Table lists 16 crystals that contain silicon with volume per atom and density, calculated with vdW-DF3-opt1 in Quantum ESPRESSO 7.5. Note on mean atomic mass: derived from the formula only.

| crystal | structure | volume per atom (Å³) | mean atomic mass (u) | density (g/cm³) |
|---|---|---|---|---|
| InSiTe3 | P-31m | 30.7 | 105.14 | 5.7 |
| W4Si3Ge5 | Imm2 | 14.4 | 98.56 | 11.3 |
| CdAgAuSiSe4 | I-4 | 25.2 | 95.15 | 6.3 |
| SiTe2 | Ibam | 32.8 | 94.43 | 4.8 |
| WSi2 | P6_222 | 13.5 | 80.00 | 9.8 |
| CdCuAgSiSe4 | I-4 | 23.6 | 78.47 | 5.5 |
| Ru2SiGe | P2_1 | 13.7 | 75.71 | 9.2 |
| Mo3SiGe5 | C2 | 14.8 | 75.45 | 8.5 |
| NiPd2IrSi4 | Pm | 14.0 | 72.01 | 8.5 |
| LiCdAgSiSe4 | I-4 | 24.3 | 71.40 | 4.9 |
| NiPd2RuSi4 | Pm | 13.7 | 60.62 | 7.3 |
| CoNiPd2Si4 | Pm | 13.3 | 55.35 | 6.9 |
| NiSi2 | fluorite | 13.2 | 38.29 | 4.8 |
| SiS2 | rutile | 17.5 | 30.74 | 2.9 |
| SiC | wurtzite | 10.5 | 20.05 | 3.2 |
| SiO2 | Pa-3 | 7.4 | 20.03 | 4.5 |

The largest volume per atom belongs to SiTe2 (32.8 Å³) and the smallest to SiO2 (7.4 Å³). Crystals with a larger volume per atom mostly have a higher mean atomic mass as well. Counterexample: volume per atom of SiS2 is larger than that of WSi2 (17.5 Å³, 13.5 Å³), yet the mean atomic mass of SiS2 is lower (30.74 u, 80.00 u). Mean volume per atom: 24.4 Å³ for the 3 crystals that contain selenium, 16.1 Å³ for the others.

Calculations like these say nothing about whether each crystal can actually be made. Some of them exist only on paper.